# Ionisation energy, electron affinity and minimum direct gap for a set of films that contain tin

Each row of the table below is one of 6 films that contain tin. The columns give the ionisation energy, electron affinity and minimum direct gap, which we calculated with HSE06 in the unnamed code. All structures had been relaxed with r2SCAN before we ran the calculations described here.

| crystal | crystal structure | film | ionisation energy (eV) | electron affinity (eV) | minimum direct gap (eV) |
|---|---|---|---|---|---|
| Si2GeSn(11-20) | R3m | 10.3 Å, H-capped | 4.84 | 3.194 | 1.6 |
| SnPbSe2(11-20) | R-3m | 4.3 Å | 5.03 | 3.196 | 1.9 |
| BeAg2SnSe4(100) | I-4 | 8.8 Å | 5.43 | 3.670 | 1.8 |
| IrSnSe(100) | P2_1/c | 11.8 Å | 4.32 | 3.817 | 0.8 |
| Cu2SnTe3(100) | Imm2 | 4.3 Å | 5.08 | 4.062 | 1.0 |
| BeSnSb2(110) | I-42d | 19.2 Å | 4.83 | 4.381 | 0.8 |

As a rule, a larger electron affinity went along with a smaller minimum direct gap in this table. The rule was a tendency, and it had exceptions. The trend breaks for SnPbSe2(11-20) and Si2GeSn(11-20). Although the electron affinity of SnPbSe2(11-20) is larger (3.196 eV, compared with 3.194 eV for Si2GeSn(11-20)), the minimum direct gap of SnPbSe2(11-20) is larger (1.9 eV, compared with 1.6 eV).